## Computed defect formation energy and outward shift of the neighbours for a set of point defects in crystals that contain indium

Listed below are defect formation energy and outward shift of the neighbours for 9 point defects in crystals that contain indium. None of the values is measured, since all come from PBEsol calculations in VASP 6.6.1.

```json
[
  {"crystal": "AlIn2Cu3O6", "crystal structure": "P-3m1", "defect": "Cu-on-Al antisite, cell of 48 atoms", "defect formation energy (eV)": 5.62, "mean outward shift of neighbours (Å)": 0.118},
  {"crystal": "AlGaInP3", "crystal structure": "P3m1", "defect": "Al vacancy (site 2 of 2), cell of 35 atoms", "defect formation energy (eV)": 4.92, "mean outward shift of neighbours (Å)": -0.078},
  {"crystal": "In2SiGeO7", "crystal structure": "Cm", "defect": "O vacancy (site 3 of 5), cell of 32 atoms", "defect formation energy (eV)": 3.92, "mean outward shift of neighbours (Å)": -0.369},
  {"crystal": "Al6InAs2P5", "crystal structure": "Imm2", "defect": "P vacancy (site 1 of 5), cell of 27 atoms", "defect formation energy (eV)": 3.91, "mean outward shift of neighbours (Å)": -0.118},
  {"crystal": "InN", "crystal structure": "I4/mmm", "defect": "In vacancy, −2.4% biaxial strain in the (001) plane, cell of 31 atoms", "defect formation energy (eV)": 3.79, "mean outward shift of neighbours (Å)": 0.142},
  {"crystal": "Ga2InP3", "crystal structure": "P3m1", "defect": "P vacancy (next to 4 Ga), cell of 23 atoms", "defect formation energy (eV)": 3.11, "mean outward shift of neighbours (Å)": -0.109},
  {"crystal": "Ga3In2Sb2P3", "crystal structure": "R3m", "defect": "Sb-on-Ga antisite (next to 4 P), cell of 30 atoms", "defect formation energy (eV)": 1.48, "mean outward shift of neighbours (Å)": 0.197},
  {"crystal": "Al3In3Sb4As2", "crystal structure": "P3m1", "defect": "Al-on-In antisite (site 1 of 3), cell of 48 atoms", "defect formation energy (eV)": -0.15, "mean outward shift of neighbours (Å)": -0.122},
  {"crystal": "AlGaInAs3", "crystal structure": "P3m1", "defect": "Al-on-Ga antisite, cell of 24 atoms", "defect formation energy (eV)": -0.26, "mean outward shift of neighbours (Å)": 0.000}
]
```

The defect formation energy and the outward shift of the neighbours do not appear to be related in any clear way in these data. At 0.197 Å, the outward shift of the neighbours of the Sb-on-Ga antisite in Ga3In2Sb2P3 is the largest in the set. At -0.369 Å, that of the O vacancy in In2SiGeO7 is the smallest. The O vacancy in In2SiGeO7 and the P vacancy in Al6InAs2P5 have nearly the same defect formation energy, 3.92 eV and 3.91 eV. Their outward shifts of the neighbours differ clearly, at -0.369 Å and -0.118 Å.

The defect energies assume exchange of atoms with the pure elements. The defects themselves are neutral.